## The maximum atomic spin moment and gap between filled and empty levels of point defects in crystals that contain manganese from calculation

Each row of the table is one of 8 point defects in crystals that contain manganese. The columns give the maximum atomic spin moment and gap between filled and empty levels. All entries were obtained with PBEsol in VASP.

```
crystal   crystal structure                               defect  max. spin moment of an atom (μB)  gap between filled and empty levels (eV)
MnS                    R-3m           Fe-doped, cell of 28 atoms                              4.03                                     0.000
MnZnSe2                 R3m         Zn vacancy, cell of 27 atoms                              4.18                                     0.000
MnCr2O4              I4_1md  Mn-on-Cr antisite, cell of 28 atoms                              4.20                                     0.273
Mg3MnO4               Pm-3m     H interstitial, cell of 33 atoms                              4.24                                     0.344
ZrMnO3                  R3c  Zr-on-Mn antisite, cell of 40 atoms                              4.26                                     0.000
KMnF3      cubic perovskite           Cs-doped, cell of 40 atoms                              4.48                                     2.433
MnSO4                  Cmcm                              4.17% N                              4.50                                     0.159
MnFeC2O6                R-3            B-doped, cell of 40 atoms                              4.50                                     0.000
```

In this table, the maximum atomic spin moment does not follow the gap between filled and empty levels in any clear way.